**Crystals that contain gold and their density, c-axis product of resistivity and mean free path and basal-plane Drude plasma energy**

The density, c-axis product of resistivity and mean free path and basal-plane Drude plasma energy of 8 crystals that contain gold follow. They were calculated with the unnamed plane-wave code, using r2SCAN. The mean atomic mass is taken directly from the formula.

```json
[
  {"crystal": "Au2Sn (I4/mmm)", "density (g/cm³)": 14.111, "c-axis product of resistivity and mean free path (×10⁻¹⁶ Ω m²)": 14.83, "mean atomic mass (u)": 170.9, "basal-plane Drude plasma energy (eV)": 7.99},
  {"crystal": "AgAu2 (I4/mmm)", "density (g/cm³)": 15.780, "c-axis product of resistivity and mean free path (×10⁻¹⁶ Ω m²)": 8.97, "mean atomic mass (u)": 167.3, "basal-plane Drude plasma energy (eV)": 8.06},
  {"crystal": "Au2Pd (I4/mmm)", "density (g/cm³)": 16.529, "c-axis product of resistivity and mean free path (×10⁻¹⁶ Ω m²)": 10.19, "mean atomic mass (u)": 166.8, "basal-plane Drude plasma energy (eV)": 6.33},
  {"crystal": "InAu2 (I4/mmm)", "density (g/cm³)": 14.526, "c-axis product of resistivity and mean free path (×10⁻¹⁶ Ω m²)": 9.90, "mean atomic mass (u)": 169.6, "basal-plane Drude plasma energy (eV)": 8.51},
  {"crystal": "AuPd (R-3m)", "density (g/cm³)": 15.550, "c-axis product of resistivity and mean free path (×10⁻¹⁶ Ω m²)": 13.99, "mean atomic mass (u)": 151.7, "basal-plane Drude plasma energy (eV)": 6.14},
  {"crystal": "AuPd (P4/mmm)", "density (g/cm³)": 15.472, "c-axis product of resistivity and mean free path (×10⁻¹⁶ Ω m²)": 9.19, "mean atomic mass (u)": 151.7, "basal-plane Drude plasma energy (eV)": 6.42},
  {"crystal": "TaAu (P4/mmm)", "density (g/cm³)": 18.133, "c-axis product of resistivity and mean free path (×10⁻¹⁶ Ω m²)": 14.73, "mean atomic mass (u)": 189.0, "basal-plane Drude plasma energy (eV)": 7.52},
  {"crystal": "AuRh (P4/nmm)", "density (g/cm³)": 15.889, "c-axis product of resistivity and mean free path (×10⁻¹⁶ Ω m²)": 15.75, "mean atomic mass (u)": 149.9, "basal-plane Drude plasma energy (eV)": 5.27}
]
```

As a rule, the basal-plane Drude plasma energy is higher where the mean atomic mass is higher. The rule is not strict. Not every pair fits. For TaAu the mean atomic mass is 189.0 u and the basal-plane Drude plasma energy is 7.52 eV. For AgAu2 they are 167.3 u and 8.06 eV. The basal-plane Drude plasma energy of TaAu is lower, although its mean atomic mass is higher. InAu2 has the highest basal-plane Drude plasma energy in the table, 8.51 eV. AuRh has the lowest basal-plane Drude plasma energy, 5.27 eV.